## Computed change in volume per atom, distance to the site's neighbours and substitution energy of selected rhenium-doped crystals

For 7 rhenium-doped crystals, the change in volume per atom, distance to the site's neighbours and substitution energy were calculated with r2SCAN+D3(BJ)-ATM, using the unnamed code, and are summarised in the table.

| crystal | crystal structure | defect | change in volume (%) | mean distance to neighbours (Å) | substitution energy (eV) |
|---|---|---|---|---|---|
| ScTaO4 | P2/c | Re-doped, cell of 24 atoms | -0.21 | 1.97 | 5.9 |
| SrTiO3 | I4/mcm | Re-doped, cell of 40 atoms | 0.68 | 1.97 | 5.6 |
| InGaZnO4 | R3m | Re-doped, cell of 28 atoms | 2.31 | 2.05 | 4.6 |
| MgO | rock salt | Re-doped, cell of 54 atoms | 0.69 | 2.18 | 8.1 |
| Cu2ZnSnSe4 | I-4 | Re-doped, cell of 40 atoms | -1.37 | 2.39 | 2.4 |
| In2S3 | R-3c | Re-doped, cell of 30 atoms | -1.69 | 2.40 | 2.2 |
| Pd | fcc | Re-doped, cell of 27 atoms | -0.21 | 2.71 | -0.1 |

Crystals with a larger distance to the site's neighbours tend to have a lower substitution energy, though not without exceptions. An exception is seen for Re-doped MgO and Re-doped SrTiO3: Re-doped MgO has the larger distance to the site's neighbours of the two (2.18 Å against 1.97 Å), yet its substitution energy is higher (8.1 eV against 5.6 eV). A mean substitution energy of 6.0 eV is obtained for the 4 crystals that contain oxygen, compared with 1.5 eV for the rest.